The table lists the substitution energy and density of states near the Fermi level of 13 point defects in crystals that contain tantalum, calculated with PBE+D3(BJ) in GPAW 26.7.0.

```
crystal,crystal structure,defect,substitution energy (eV),DOS within 0.4 eV of the Fermi level (states/eV per atom)
TaMoS4,P-6m2,"Ga-doped, cell of 24 atoms",4.31,0.58
TaWS4,P-6m2,"P-doped, cell of 24 atoms",2.21,0.35
Ta2CS2,R-3m,"Bi-doped, cell of 35 atoms",2.11,0.27
HfTaSe4,P-6m2,"As-doped, cell of 24 atoms",2.08,0.53
TaMo3S8,P-6m2,"P-doped, cell of 36 atoms",1.76,0.25
TaWSe4,P-6m2,"P-doped, cell of 24 atoms",1.21,0.47
TaS2,R-3m,"I-doped, cell of 24 atoms",1.07,0.48
TaS3,P2_1/m,"P-doped, cell of 48 atoms",0.95,0.12
TaAsCl,P-6m2,"Te-doped, cell of 24 atoms",0.86,0.46
ZrHf2TaSe8,P2/m,"La-doped, cell of 24 atoms",0.79,0.35
TaPt2Se2S4,P-3m1,"I-doped, cell of 36 atoms",0.73,0.35
TaBiSe4,P-6m2,"Pb-doped, −1.5% biaxial strain in the (0001) plane, cell of 24 atoms",0.19,0.67
TaSn2SeS5,P3m1,"Br-doped, cell of 36 atoms",-0.12,0.20
```

Of all entries, Ga-doped TaMoS4 has the highest substitution energy (4.31 eV) and Br-doped TaSn2SeS5 the lowest substitution energy (−0.12 eV). In this set, the density of states near the Fermi level does not follow the substitution energy in any clear way. Crystals that contain selenium, 6 in number, have a mean substitution energy of 0.81 eV, while the rest average 1.90 eV. Only neutral defects are included. Atoms added or removed are exchanged with the pure elements.